The table below lists the mean nearest-neighbour distances of 16 crystals of space group Fm-3m, calculated with PBE+U in SIESTA 5.4.2. The column with the mean atomic mass is derived from the formula and not from any calculation.

| crystal | mean atomic mass (u) | mean nearest-neighbour distance (Å) |
|---|---|---|
| K2TaSbO6 | 47.69 | 2.17 |
| K2TaVO6 | 40.61 | 2.10 |
| BaTi2SnO6 | 44.78 | 2.17 |
| Sr2HfTiO6 | 49.76 | 2.17 |
| K2NiF6 | 27.88 | 2.05 |
| Ba2TiSnO6 | 53.72 | 2.20 |
| HfNiF6 | 43.90 | 2.01 |
| SrCaTi2O6 | 31.94 | 2.13 |
| ZrZnF6 | 33.82 | 2.02 |
| TiNiF6 | 27.57 | 1.92 |
| Rb2NiF6 | 38.18 | 2.08 |
| Sr2ZrTiO6 | 41.03 | 2.17 |
| HfTiPb2O6 | 73.68 | 2.18 |
| ZrNiF6 | 32.99 | 2.03 |
| K2TaBiO6 | 56.41 | 2.20 |
| BaSrTi2O6 | 41.67 | 2.17 |

The series TiNiF6 1.92 Å, ZrNiF6 2.03 Å, HfNiF6 2.01 Å differs in only one element, taken from successive rows of the same group. The mean nearest-neighbour distance shows no steady trend along it. The table shows a tendency for the mean nearest-neighbour distance to be larger in crystals whose mean atomic mass is higher. The trend does not hold for HfNiF6 and SrCaTi2O6. Although the mean atomic mass of HfNiF6 is higher, at 43.90 u compared with 31.94 u, its mean nearest-neighbour distance is smaller: 2.01 Å against 2.13 Å.